What the table holds is the shear modulus and volume per atom of 11 crystals of 5 elements, and every value comes from a PET-OMat-S calculation run in UPET.

| crystal | structure | shear modulus (GPa) | volume per atom (Å³) |
|---|---|---|---|
| CoNiCuAgSn4 | Pm | 28.7 | 19.286 |
| In2CuAgSe2S2 | P-4 | 18.2 | 25.178 |
| Al3GaB2As5P | Cm | 50.0 | 19.580 |
| BaSrZrMnO6 | Pmmm | 92.7 | 13.463 |
| CsRbTi4P2C2 | I4mm | 13.9 | 24.425 |
| Li2AlGaTeSe3 | P1 | 17.1 | 25.451 |
| Mg3SnPb2Se3S3 | Cm | 27.5 | 23.631 |
| CdAg2HgAs2S6 | P1 | 13.2 | 23.620 |
| Ca3Zn6BiAs3P2 | P31m | 29.7 | 21.832 |
| BeCu2GeTeSe3 | P1 | 29.6 | 22.084 |
| Ti4Ni2WMoSi8 | Cm | 68.2 | 14.312 |

Nothing in the table has a volume per atom above that of Li2AlGaTeSe3, 25.451 Å³, or below that of BaSrZrMnO6, 13.463 Å³. As a rough rule in this table, a larger volume per atom goes along with a lower shear modulus, with some exceptions. One exception is In2CuAgSe2S2 against CdAg2HgAs2S6: In2CuAgSe2S2 has the larger volume per atom (25.178 Å³ against 23.620 Å³), yet its shear modulus is higher, 18.2 GPa against 13.2 GPa.